Below are defect formation energy and gap between filled and empty levels for 11 point defects in crystals that contain cadmium. Every value is a calculated result. The calculations used PBEsol and were run in the unnamed plane-wave code.

| crystal | crystal structure | defect | defect formation energy (eV) | gap between filled and empty levels (eV) |
|---|---|---|---|---|
| ZnCdSi2O6 | R3 | Si interstitial, cell of 41 atoms | 5.9 | 0.59 |
| Zn3Cd4SeS6 | R3m | Se-on-S antisite (site 1 of 6), cell of 42 atoms | 0.3 | 0.69 |
| Zn2Cd2SeS3 | P3m1 | Cd-on-Zn antisite (site 3 of 4), cell of 48 atoms | 0.2 | 0.79 |
| CdO | P4_2/mnm | O interstitial, cell of 33 atoms | 1.0 | 0.00 |
| Zn2Cd2HgS5 | R3m | O interstitial, cell of 31 atoms | 0.0 | 0.53 |
| CdGeAs2 | I-42d | Ge-on-As antisite, cell of 32 atoms | 0.9 | 0.00 |
| CsGdCdTe3 | Cmcm | Te vacancy (3-fold site), cell of 35 atoms | 2.2 | 0.54 |
| Zn3CdAs8 | C222 | As vacancy (next to 2 As, 1 Cd and 1 Zn), cell of 23 atoms | 1.4 | 0.00 |
| Cd2SnO4 | Pbam | Al interstitial, cell of 29 atoms | 0.6 | 0.00 |
| Zn5CdTeSe5 | Cm | Te-on-Zn antisite (site 2 of 5), cell of 36 atoms | 3.1 | 0.28 |
| CdBiBrO2 | P2_1/m | Cd interstitial, cell of 31 atoms | 1.9 | 1.06 |

- The defect formation energy ranges from 0.0 eV for the O interstitial in Zn2Cd2HgS5 to 5.9 eV for the Si interstitial in ZnCdSi2O6.
- In this table, the gap between filled and empty levels and the defect formation energy show no clear relation.
- Of the crystals in the table, 3 contain sulfur. Their mean defect formation energy is 0.2 eV. For the rest the mean is 2.1 eV.

The defects considered here are neutral. Atoms removed or added are exchanged with the pure elements.